# Defect formation energy and maximum shift of a host atom across point defects in crystals that contain selenium

The numbers below are calculated, not measured. They give defect formation energy and maximum shift of a host atom for 20 point defects in crystals that contain selenium, from SevenNet-0 runs in SevenNet.

```
crystal      crystal structure                                                                 defect  defect formation energy (eV)  max. shift of a host atom (Å)
ThGeSe                  I4/mmm                                       O interstitial, cell of 31 atoms                        -3.026                          0.688
Mg2SeS                     R3m                       Se-on-S antisite (site 2 of 2), cell of 32 atoms                         0.299                          0.116
AlTlSeS                    R3m                                           Se vacancy, cell of 27 atoms                         0.742                          0.394
Bi2Se3O10                 C2/c                              O vacancy (site 2 of 5), cell of 29 atoms                         0.579                          0.390
Zn5Se4S                    R3m                                      Zn interstitial, cell of 31 atoms                         1.774                          0.251
Y2SeO2                   P-3m1                                      Cu interstitial, cell of 31 atoms                         1.701                          0.173
Y4Te4SeS                  Imm2                                       O interstitial, cell of 31 atoms                        -4.092                          2.026
PdSe2                     Pa-3                                           Pd vacancy, cell of 23 atoms                         0.913                          0.140
Cd3TeSeS                  P3m1                   Cd vacancy (next to 3 Se and 1 Te), cell of 23 atoms                         2.178                          0.214
ZnAl2Se4                   I-4                             Al vacancy (site 1 of 2), cell of 34 atoms                         4.380                          0.339
GaInCdSe4                  I-4                                       H interstitial, cell of 36 atoms                         0.371                          0.333
ZnCdTeSe                    Cm                   Se vacancy (next to 3 Cd and 1 Zn), cell of 23 atoms                         2.390                          0.978
MgHgTeSe                  P3m1                                           Se vacancy, cell of 35 atoms                         1.732                          1.712
ZnHgTeSe                  Pmm2  Se vacancy, +0.5% biaxial strain in the (100) plane, cell of 31 atoms                         1.630                          0.799
ZnSe                  wurtzite                                      Zn interstitial, cell of 37 atoms                         2.932                          0.127
In2CdSe4                   I-4                                      Cd interstitial, cell of 36 atoms                        -0.721                          0.268
ZrHfSnSe6                    –                                    Hf vacancy, sheet, cell of 35 atoms                         5.820                          0.174
SnPb4Se5                  R-3m                      Sn-on-Se antisite (site 2 of 3), cell of 30 atoms                         1.611                          0.067
Ge4SnTe3Se2                 Cm                      Ge-on-Se antisite (site 2 of 2), cell of 30 atoms                         1.107                          0.232
ZnCd3Se2S2                 R3m                    S vacancy (next to 3 Cd and 1 Zn), cell of 31 atoms                         2.382                          0.509
```

There is no clear trend between maximum shift of a host atom and defect formation energy in these crystals. The mean maximum shift of a host atom is 0.993 Å for the 6 crystals that contain tellurium. For all others it is 0.284 Å.

For the defects: they are neutral, and atoms go to or come from the pure elements.